# Progress table: volume per atom, density and band gap of crystals that contain selenium

I have now computed volume per atom, density and band gap for 15 crystals that contain selenium with PBEsol, running VASP, and the results are collected in the following table. The mean atomic mass in the table is not a calculated result. It follows directly from the formula of each crystal.

```json
[
  {"crystal": "Mg3ZnSe2S2", "structure": "Cmmm", "volume per atom (Å³)": 18.48, "density (g/cm³)": 4.05, "band gap (eV)": 1.11, "mean atomic mass (u)": 45.0},
  {"crystal": "Na6Se5O", "structure": "P3", "volume per atom (Å³)": 24.38, "density (g/cm³)": 3.11, "band gap (eV)": 0.00, "mean atomic mass (u)": 45.7},
  {"crystal": "LiNiSe2S2", "structure": "P2/m", "volume per atom (Å³)": 17.29, "density (g/cm³)": 4.60, "band gap (eV)": 0.00, "mean atomic mass (u)": 47.9},
  {"crystal": "YGaH2Se2", "structure": "Pmm2", "volume per atom (Å³)": 15.36, "density (g/cm³)": 5.74, "band gap (eV)": 0.00, "mean atomic mass (u)": 53.1},
  {"crystal": "GeSeO", "structure": "P4/nmm", "volume per atom (Å³)": 18.83, "density (g/cm³)": 4.93, "band gap (eV)": 0.00, "mean atomic mass (u)": 55.9},
  {"crystal": "Mg5ZnCdSe7", "structure": "Imm2", "volume per atom (Å³)": 20.31, "density (g/cm³)": 4.98, "band gap (eV)": 0.29, "mean atomic mass (u)": 60.9},
  {"crystal": "SnSeS", "structure": "Cc", "volume per atom (Å³)": 29.01, "density (g/cm³)": 4.38, "band gap (eV)": 1.28, "mean atomic mass (u)": 76.6},
  {"crystal": "Nb2Se8I", "structure": "I422", "volume per atom (Å³)": 25.79, "density (g/cm³)": 5.53, "band gap (eV)": 0.00, "mean atomic mass (u)": 85.9},
  {"crystal": "Ba2SeO", "structure": "P4/mmm", "volume per atom (Å³)": 29.07, "density (g/cm³)": 5.28, "band gap (eV)": 1.40, "mean atomic mass (u)": 92.4},
  {"crystal": "Ga2HgSe2", "structure": "R-3m", "volume per atom (Å³)": 26.24, "density (g/cm³)": 6.30, "band gap (eV)": 0.98, "mean atomic mass (u)": 99.6},
  {"crystal": "HgSiSe", "structure": "P2_1/m", "volume per atom (Å³)": 21.99, "density (g/cm³)": 7.75, "band gap (eV)": 0.00, "mean atomic mass (u)": 102.5},
  {"crystal": "CdAg2SnTe2Se2", "structure": "Fmm2", "volume per atom (Å³)": 29.94, "density (g/cm³)": 5.96, "band gap (eV)": 0.00, "mean atomic mass (u)": 107.5},
  {"crystal": "Sb4TeSe", "structure": "P-3m1", "volume per atom (Å³)": 28.71, "density (g/cm³)": 6.69, "band gap (eV)": 0.00, "mean atomic mass (u)": 115.6},
  {"crystal": "Pb4Se3S", "structure": "Imma", "volume per atom (Å³)": 27.76, "density (g/cm³)": 8.21, "band gap (eV)": 0.17, "mean atomic mass (u)": 137.2},
  {"crystal": "CdHg3Te3Se", "structure": "P4/mmm", "volume per atom (Å³)": 26.13, "density (g/cm³)": 9.34, "band gap (eV)": 0.00, "mean atomic mass (u)": 147.0}
]
```

Broadly, a crystal with a higher mean atomic mass also has a larger volume per atom in these results. The trend does not hold for CdHg3Te3Se and Ba2SeO. Although the mean atomic mass of CdHg3Te3Se is higher (147.0 u compared with 92.4 u), its volume per atom of 26.13 Å³ is smaller than the 29.07 Å³ of Ba2SeO. The mean atomic mass of Mg3ZnSe2S2, 45.0 u, is close to that of Na6Se5O, 45.7 u. The volume per atom is not, since I get 18.48 Å³ and 24.38 Å³. Among the crystals that contain tellurium, 3 in all, the volume per atom averages 28.26 Å³, against 22.88 Å³ for the others. CdAg2SnTe2Se2 comes out with the largest volume per atom in the table, 29.94 Å³, while the smallest volume per atom, 15.36 Å³, belongs to YGaH2Se2.